PBEsol calculations in VASP 6.6.1 gave the density and mean nearest-neighbour distance listed here for 17 crystals of space group Cm. The mean atomic mass is listed for reference. It was not computed. It is fixed by the formula.

```
crystal        density (g/cm³)  mean atomic mass (u)  mean nearest-neighbour distance (Å)
BaSr3CaO5                  5.1                  52.0                                 2.47
AlGaInBP4                  3.8                  43.3                                 2.19
LaLu5ScAlO12               8.1                  63.9                                 2.03
Al3Ga2AsP4                 3.3                  41.9                                 2.37
NiPd6PtSi4Ge4              9.0                  80.9                                 2.42
TaNbWMoAs8                 9.3                  96.1                                 2.57
In5AsP4                    4.9                  77.3                                 2.55
Zr3Hf3SN6O2                8.5                  63.8                                 2.15
Al2Ga3Sb5                  5.0                  87.2                                 2.65
Y2AlIn3N6                  7.0                  52.8                                 2.19
Zn5CdTeSeS4                4.9                  64.5                                 2.37
In4CdSb4Se                 5.6                 113.8                                 2.76
AlB3As2P2                  3.9                  33.9                                 2.05
Cd5Te3Se2                  5.8                 110.3                                 2.71
HfTiSi3Ge                  6.9                  63.9                                 2.54
MgCdCuO3                   5.3                  41.4                                 1.99
Ga5Sb4As                   5.5                  91.1                                 2.57
```

A rough rule holds in this set. A larger mean nearest-neighbour distance tends to come with a higher mean atomic mass. Treat it as a tendency only. The trend does not hold for every pair. Compare Al3Ga2AsP4 with LaLu5ScAlO12. The mean nearest-neighbour distance of Al3Ga2AsP4 is 2.37 Å, that of LaLu5ScAlO12 is 2.03 Å. But the mean atomic mass of Al3Ga2AsP4 is lower, at 41.9 u against 63.9 u. For In4CdSb4Se the mean nearest-neighbour distance is 2.76 Å. No crystal in the table goes above that. For MgCdCuO3 it is 1.99 Å, and none goes below.

Calculations of this kind do not tell us whether all of these crystals can be made. Some exist only on paper.